Collected here are 15 crystals that contain sulfur together with their densities of states near the Fermi level, as calculated in CP2K with PBE. Before these calculations, the structures were relaxed with PBE+D3(BJ), which is not the method used for the values themselves. Unlike the other columns, the mean atomic mass is not calculated but taken from the chemical formula.

\begin{tabular}{lrrr}
\hline
crystal & structure & mean atomic mass (u) & DOS within 0.2 eV of the Fermi level (states/eV per atom) \\
\hline
NbMoSe3S & P3m1 & 76 & 0.452 \\
WSnTeS3 & P3m1 & 88 & 0.153 \\
Ta2TeSe2S & P3m1 & 113 & 0.794 \\
Nb2TeS3 & P3m1 & 68 & 0.940 \\
ZrPtSe3S & P3m1 & 93 & 0.155 \\
ReMoTeS3 & P3m1 & 84 & 0.459 \\
ReMo2S6 & P3m1 & 63 & 0.386 \\
PdS2 & CdI2 type & 57 & 0.311 \\
VSnS4 & P2/m & 50 & 0.453 \\
Sn2TeSe2S & P3m1 & 93 & 0.462 \\
Hf2MoS6 & C2/m & 72 & 0.569 \\
TiTeS & P-3m1 & 69 & 0.553 \\
Ta2SiS2 & R-3m & 91 & 0.336 \\
TiVS4 & P-3m1 & 38 & 0.361 \\
ReSnSe3S & P3m1 & 96 & 0.561 \\
\hline
\end{tabular}

- Sorting the crystals by density of states near the Fermi level leaves their mean atomic mass without any recognisable pattern.
- The density of states near the Fermi level ranges from 0.153 states/eV per atom for WSnTeS3 up to 0.940 states/eV per atom for Nb2TeS3.
- VSnS4 and Sn2TeSe2S have nearly the same density of states near the Fermi level, 0.453 states/eV per atom and 0.462 states/eV per atom, but clearly different mean atomic masses, 50 u and 93 u.